## Table of elastic constant C12, orbital moment of the most magnetic element and elastic constant C11 for crystals that contain manganese

This table holds calculated elastic constant C12, orbital moment of the most magnetic element and elastic constant C11 for 10 crystals that contain manganese. The calculations used PBEsol and were run in VASP 6.6.1.

<table>
<tr><th>crystal</th><th>C12 (GPa)</th><th>orbital moment of the most magnetic element (μB)</th><th>C11 (GPa)</th></tr>
<tr><td>SrMnWO6 (P312)</td><td>109.9</td><td>-0.023</td><td>231</td></tr>
<tr><td>MnNi3 (Cu3Au type)</td><td>159.5</td><td>0.018</td><td>290</td></tr>
<tr><td>Mn3Ge (Cu3Au type)</td><td>202.4</td><td>0.013</td><td>245</td></tr>
<tr><td>SrMnSeO6 (P312)</td><td>108.9</td><td>-0.020</td><td>251</td></tr>
<tr><td>La2MnCdO6 (R-3)</td><td>127.0</td><td>-0.027</td><td>238</td></tr>
<tr><td>MnAu2Sn (Heusler)</td><td>116.7</td><td>-0.006</td><td>107</td></tr>
<tr><td>MnNi (CsCl type)</td><td>166.0</td><td>0.010</td><td>189</td></tr>
<tr><td>MnCo (CsCl type)</td><td>168.5</td><td>0.013</td><td>330</td></tr>
<tr><td>MnFe (CsCl type)</td><td>218.2</td><td>0.032</td><td>337</td></tr>
<tr><td>SrMnSO6 (P312)</td><td>121.1</td><td>-0.019</td><td>283</td></tr>
</table>

The orbital moment of the most magnetic element is highest for MnFe (0.032 μB) and lowest for La2MnCdO6 (-0.027 μB). Crystals with a higher elastic constant C12 mostly have a higher orbital moment of the most magnetic element as well. La2MnCdO6 does not follow this: its elastic constant C12 is higher than that of SrMnSeO6 (127.0 GPa against 108.9 GPa), yet its orbital moment of the most magnetic element is lower (-0.027 μB against -0.020 μB).